Below you'll find 12 crystals of space group P-4m2 that contain chlorine with their formation energy and mean nearest-neighbour distance. These are calculated values. The method was PET-OMat-S, run in UPET 0.3.1.

```
crystal         formation energy (eV/atom)  mean nearest-neighbour distance (Å)
Cs2Sn2Br3Cl3                        -1.489                                 3.10
Cs2Cd2I3Cl3                         -1.321                                 3.04
CsK3Li2La2Cl12                      -2.266                                 2.83
Cs2Ge2Br3Cl3                        -1.363                                 2.95
Cs2Li2BrCl3                         -1.976                                 2.72
Tl2Cd2I3Cl3                         -0.916                                 2.94
Mg2PCl                              -0.695                                 2.56
Cs3KLi2La2Cl12                      -2.306                                 2.87
Co2PCl                              -0.052                                 2.22
Cs2Pb2Br3Cl3                        -1.562                                 3.15
Cs3KTa2Cl12                         -1.845                                 2.71
CsK3Ta2Cl12                         -1.809                                 2.68
```

In this set, the mean nearest-neighbour distance doesn't follow the formation energy in any clear direction. In the series Cs2Ge2Br3Cl3 -1.363 eV/atom, Cs2Sn2Br3Cl3 -1.489 eV/atom, Cs2Pb2Br3Cl3 -1.562 eV/atom, one element moves down its group. Each step lowers the formation energy. Co2PCl has the highest formation energy in the table, at -0.052 eV/atom. Cs3KLi2La2Cl12 has the lowest, at -2.306 eV/atom. 9 crystals in the table contain caesium. Their mean formation energy is -1.771 eV/atom, against -0.554 eV/atom for the others.

These results do not tell us which of the crystals can be made. Some have never been made and exist only on paper.